The table collects the calculated band gaps of 12 crystals that contain oxygen, obtained with WC as implemented in ABINIT 10.8.3. The geometries used here had been obtained beforehand by relaxation with PBEsol. No calculation is required for the mean atomic mass, which is determined by the formula. Band gaps calculated with WC are usually smaller than measured ones.

```
crystal            band gap (eV)  mean atomic mass (u)
CdAl2O4 (spinel)             2.7                  32.9
TiO2 (I4_1/amd)              2.1                  26.6
NbO2 (rutile)                0.0                  41.6
MoTeO6 (P4/mmm)              0.0                  39.9
SiO2 (P1)                    5.8                  20.0
SiO2 (fluorite)              1.9                  20.0
Lu2O3 (R-3c)                 4.0                  79.6
LuAlO3 (P6_3/mmc)            3.4                  50.0
WMoO6 (P4/mmm)               0.0                  47.0
AlRuBi2O6 (Fm-3m)            0.0                  64.2
BaWP2O8 (C2/m)               0.0                  42.6
Ga2O3 (R-3c)                 2.6                  37.5
```

No clear relation between band gap and mean atomic mass is apparent in this table.